**Computed electron affinity, mean nearest-neighbour distance, surface energy and minimum direct gap of selected films that contain selenium**

Using PBEsol in Quantum ESPRESSO, I worked out the electron affinity, mean nearest-neighbour distance, surface energy and minimum direct gap for 9 films that contain selenium, and these calculated values make up the table below.

```
crystal             crystal structure    film  electron affinity (eV)  mean nearest-neighbour distance (Å)  surface energy (J/m²)  minimum direct gap (eV)
Pb2SeS(11-20)                    P3m1   8.4 Å                     3.7                               2.7883                    0.3                      1.0
Hg3Te2Se(11-20)                  P3m1   9.1 Å                     4.4                               2.6871                    0.2                      0.6
ZnHg4Se5(11-20)                   R3m   6.4 Å                     4.5                               2.5436                    0.2                      0.8
MgSe(11-20)                  wurtzite   6.3 Å                     3.3                               2.5181                    0.5                      2.8
Zn5Te3Se2(11-20)                  R3m   6.3 Å                     3.8                               2.4929                    0.3                      1.8
ZnCdSe2(11-20)                    R3m   6.2 Å                     4.0                               2.4511                    0.4                      1.6
ZnSe(10-10)                  wurtzite  13.8 Å                     4.1                               2.4015                    0.4                      1.6
Zn2Cd3Se2S3(11-20)                R3m   6.1 Å                     4.0                               2.3790                    0.4                      1.8
ZnBe3Se2S2(11-20)                 R3m   3.6 Å                     2.8                               2.0845                    0.4                      3.8
```

Crystals whose minimum direct gap is larger mostly turn out to have a smaller mean nearest-neighbour distance. MgSe(11-20) and ZnSe(10-10) are a case where the tendency fails, since MgSe(11-20) has the larger minimum direct gap (2.8 eV compared with 1.6 eV) but a mean nearest-neighbour distance that is larger (2.5181 Å compared with 2.4015 Å). Pb2SeS(11-20) comes out with the largest mean nearest-neighbour distance in the table, 2.7883 Å, whilst ZnBe3Se2S2(11-20) has the smallest mean nearest-neighbour distance, 2.0845 Å.